Below are the minimum direct gap and lattice parameter a of 7 crystals of space group Imma that contain oxygen. These were computed, not measured. We used PBEsol as run in the unnamed plane-wave code.

```
crystal   minimum direct gap (eV)  a (Å)
LiBiTeO6                      0.4   7.27
LiWBiO6                       1.6   7.35
LiWAsO6                       2.6   6.76
RbNbWO6                       3.0   7.29
LiWSbO6                       3.1   7.14
LaGaO3                        3.6   5.47
SrZrO3                        3.7   5.80
```

Of all the crystals, SrZrO3 reached the largest minimum direct gap: 3.7 eV. LiBiTeO6 had the smallest minimum direct gap: 0.4 eV. We saw a tendency in the table. Where the minimum direct gap was larger, the lattice parameter a was mostly smaller. Compare LiWBiO6 with LiBiTeO6. The minimum direct gap of LiWBiO6 was 1.6 eV, that of LiBiTeO6 was 0.4 eV. The lattice parameter a came to 7.35 Å and 7.27 Å. So the lattice parameter a of LiWBiO6 was larger, against the tendency. We followed one group downward: LiWAsO6 2.6 eV, LiWSbO6 3.1 eV, LiWBiO6 1.6 eV. The minimum direct gap changed direction along the way.